**Computed values of maximum atomic spin moments for crystals that contain gallium**

Calculations with LDA in CP2K 2026.2 were carried out for 10 crystals that contain gallium. The table gives the resulting maximum atomic spin moments. The mean atomic mass is derived from the formula alone and does not come from the calculations.

```json
[
  {"crystal": "Mn2GaCo4Si", "structure": "P4/mmm", "max. spin moment of an atom (μB)": 3.138, "mean atomic mass (u)": 55.43},
  {"crystal": "CrGaS2Br2", "structure": "Pmm2", "max. spin moment of an atom (μB)": 3.099, "mean atomic mass (u)": 57.61},
  {"crystal": "MnGaCo2", "structure": "Heusler", "max. spin moment of an atom (μB)": 2.867, "mean atomic mass (u)": 60.63},
  {"crystal": "MnGa", "structure": "P4/mmm", "max. spin moment of an atom (μB)": 2.569, "mean atomic mass (u)": 62.33},
  {"crystal": "Cr3GaP", "structure": "Pm-3m", "max. spin moment of an atom (μB)": 2.204, "mean atomic mass (u)": 51.34},
  {"crystal": "MnGaFeAs", "structure": "P2_1", "max. spin moment of an atom (μB)": 2.052, "mean atomic mass (u)": 63.86},
  {"crystal": "TiGaO3", "structure": "R3c", "max. spin moment of an atom (μB)": 0.982, "mean atomic mass (u)": 33.12},
  {"crystal": "GaCuO2", "structure": "P-6m2", "max. spin moment of an atom (μB)": 0.255, "mean atomic mass (u)": 41.32},
  {"crystal": "GaNi3", "structure": "Cu3Au type", "max. spin moment of an atom (μB)": 0.253, "mean atomic mass (u)": 61.45},
  {"crystal": "V3Ga3As8", "structure": "P-6", "max. spin moment of an atom (μB)": 0.000, "mean atomic mass (u)": 68.67}
]
```

Mn2GaCo4Si shows the largest maximum atomic spin moment, 3.138 μB, whereas V3Ga3As8 shows the smallest, 0.000 μB. Comparing the mean atomic mass with the maximum atomic spin moment across the table reveals no clear pattern.